## A table of volume per atom, elastic constant C12 and elastic constant C11 for crystals of space group F-43m

The volume per atom, elastic constant C12 and elastic constant C11 shown for these 8 crystals of space group F-43m are calculated values, obtained with PBEsol in VASP.

| crystal | volume per atom (Å³) | C12 (GPa) | C11 (GPa) |
|---|---|---|---|
| HfSi4GeN8 | 9.380 | 204 | 386 |
| MgGa4CdO8 | 11.009 | 149 | 223 |
| Hf5SiN8 | 12.168 | 168 | 379 |
| BaSrHfTiO6 | 13.106 | 97 | 342 |
| GaCu2Ag | 13.568 | 137 | 131 |
| TaRhWMo | 15.542 | 242 | 342 |
| WTeS | 21.838 | 63 | 78 |
| Na2InPb | 26.770 | 28 | 25 |

HfSi4GeN8 has the smallest volume per atom in the set, 9.380 Å³, while that of Na2InPb is the largest, at 26.770 Å³. As a rule, though not without exceptions, the elastic constant C11 is lower where the volume per atom is larger. The rule does not hold for every pair. BaSrHfTiO6 has a larger volume per atom than MgGa4CdO8 (13.106 Å³ against 11.009 Å³), yet a higher elastic constant C11 (342 GPa against 223 GPa). Averaged over the 3 crystals that contain hafnium, the volume per atom comes to 11.551 Å³. For the others it is 17.745 Å³.